## Band gaps of crystals of four elements: calculated values

The following table holds the band gaps of 12 crystals of four elements. The values come from calculations in VASP with optB88-vdW. Before these calculations, all structures had been relaxed with HSE06. The calculations do not determine the mean atomic mass, which the formula gives.

| crystal | structure | band gap (eV) | mean atomic mass (u) |
|---|---|---|---|
| Mg2CdHg2Te5 | C222 | 0.5 | 120.02 |
| Ca2GaAgSe4 | I-42m | 1.2 | 71.70 |
| Al4HgAs4Se | R3m | 1.0 | 68.72 |
| Mg2GaAgSe4 | I-42m | 1.4 | 67.76 |
| Al4CoAs4Se | R3m | 0.0 | 54.55 |
| MgAl4As4Se | R3m | 1.5 | 51.09 |
| Lu3Si5N9O | Pbcm | 2.8 | 44.86 |
| La2ScAlO6 | C2/m | 4.1 | 44.58 |
| ScAlIn2O6 | C2/m | 1.7 | 39.76 |
| Y2ScAlO6 | C2/m | 4.3 | 34.57 |
| ScAlGa2O6 | C2/m | 2.0 | 30.74 |
| Y3Si5N9O | Pbcm | 2.6 | 30.51 |

Across the table, the mean atomic mass mostly decreases as the band gap increases. Compared with Al4CoAs4Se, Ca2GaAgSe4 has a larger band gap (1.2 eV against 0.0 eV) but a mean atomic mass that is higher (71.70 u against 54.55 u). This pair runs against the tendency. The band gap is largest for Y2ScAlO6, at 4.3 eV, and smallest for Al4CoAs4Se, at 0.0 eV.